Density and volume per atom of crystals that contain oxygen

The rows hold 11 crystals that contain oxygen. Their density and volume per atom are calculated values, obtained with revPBE in VASP 6.6.1. The mean atomic masses need no calculation. The formulas fix them.

```
crystal                    density (g/cm³)  volume per atom (Å³)  mean atomic mass (u)
HfO2 (fluorite)                       10.6                 11.03                  70.2
HfO2 (P4_2/nmc)                       10.2                 11.44                  70.2
HfO2 (P2_1/c)                          9.8                 11.85                  70.2
SnO2 (rutile)                          6.5                 12.83                  50.2
HfO2 (rutile)                          9.1                 12.87                  70.2
BaTiO3 (P4mm)                          5.5                 14.00                  46.6
CaO (rock salt)                        3.2                 14.53                  28.0
BaZrO3 (cubic perovskite)              5.9                 15.46                  55.3
TiO (P4/mmm)                           3.1                 17.22                  31.9
SrO (rock salt)                        4.8                 18.08                  51.8
HfIn4SiO6 (P1)                         5.0                 21.15                  63.5
```

Where the density is higher, the volume per atom is mostly smaller. HfIn4SiO6 breaks the tendency. With 5.0 g/cm³, its density is higher than the 3.2 g/cm³ of CaO. Its volume per atom of 21.15 Å³ is larger than the 14.53 Å³ of CaO.

The density of HfIn4SiO6 exceeds that of CaO, though HfIn4SiO6 has the larger volume per atom. Its atoms weigh 63.5 u on average, against 28.0 u. Since density is mean atomic mass divided by volume per atom, that is the whole reason. The volume per atom of HfIn4SiO6 is the largest here, at 21.15 Å³. That of HfO2 (fluorite) is the smallest, at 11.03 Å³.